Using LDA as implemented in SIESTA, we computed the effective hole mass, volume per atom and band gap of 11 crystals of space group R-3m. The table below summarizes these values.

| crystal | hole mass (mₑ) | volume per atom (Å³) | band gap (eV) |
|---|---|---|---|
| Mg2AlGa3O8 | 1.422 | 10.1 | 3.590 |
| SrCN2 | 0.772 | 16.4 | 3.096 |
| ZrNCl | 0.817 | 16.6 | 1.662 |
| GaS | 0.357 | 20.9 | 1.473 |
| Al4C3 | 0.768 | 11.3 | 1.274 |
| GaP | 0.216 | 20.0 | 0.748 |
| NaCrS2 | 1.869 | 16.7 | 0.562 |
| Mg6As3P | 0.446 | 22.8 | 0.515 |
| CaP2C | 0.153 | 25.3 | 0.508 |
| CaAs2C | 0.149 | 28.1 | 0.464 |
| HgPb3S4 | 0.339 | 23.9 | 0.458 |

The effective hole mass ranges from 0.149 mₑ for CaAs2C up to 1.869 mₑ for NaCrS2. In general, the volume per atom is smaller where the effective hole mass is larger, although the trend is not strict.

Compare NaCrS2 with Al4C3. The effective hole mass is larger for NaCrS2 (1.869 mₑ against 0.768 mₑ), but the volume per atom of NaCrS2 is larger (16.7 Å³ against 11.3 Å³). The comparison of Mg6As3P with GaP departs from the tendency as well, since Mg6As3P has the larger effective hole mass, 0.446 mₑ compared with 0.216 mₑ, while its volume per atom is larger, at 22.8 Å³ against 20.0 Å³. For the 3 crystals that contain phosphorus, the mean effective hole mass comes to 0.272 mₑ, against 0.812 mₑ for all others.